## Effective hole mass and effective electron mass of crystals that contain indium

I calculated the effective hole mass and effective electron mass of 6 crystals that contain indium with SCAN, running GPAW, and set out the values in the table below. The atomic positions and cell shapes are those obtained by an earlier relaxation with r2SCAN+D3(BJ). The mean atomic mass in the table is not a result of the calculations. It follows directly from the chemical formula. Some of these crystals exist only on paper, and calculations of this kind cannot settle whether all of them can be made.

| crystal | mean atomic mass (u) | hole mass (mₑ) | electron mass (mₑ) |
|---|---|---|---|
| InTe (P-6m2) | 121 | 0.148 | 0.1 |
| GaIn3Te2S2 (P3m1) | 92 | 0.343 | 0.1 |
| GaIn3TeSeS2 (P3m1) | 86 | 0.279 | 0.1 |
| In2SeS (Cm) | 85 | 0.370 | 0.3 |
| GaIn3Se2S2 (P3m1) | 80 | 0.299 | 0.1 |
| GaInS2 (R3m) | 62 | 0.382 | 0.2 |

No crystal in the table exceeds GaInS2 in effective hole mass (0.382 mₑ), and none falls below InTe (0.148 mₑ). Looking down the table, I see that the crystals with a larger effective hole mass mostly show a larger effective electron mass too.

I note an exception in GaInS2 and In2SeS. Although GaInS2 has a larger effective hole mass (0.382 mₑ) than In2SeS (0.370 mₑ), its effective electron mass of 0.2 mₑ is smaller than the 0.3 mₑ found for In2SeS. Averaged over the 3 crystals that contain tellurium, the effective hole mass is 0.257 mₑ. For the remaining crystals the mean is 0.350 mₑ.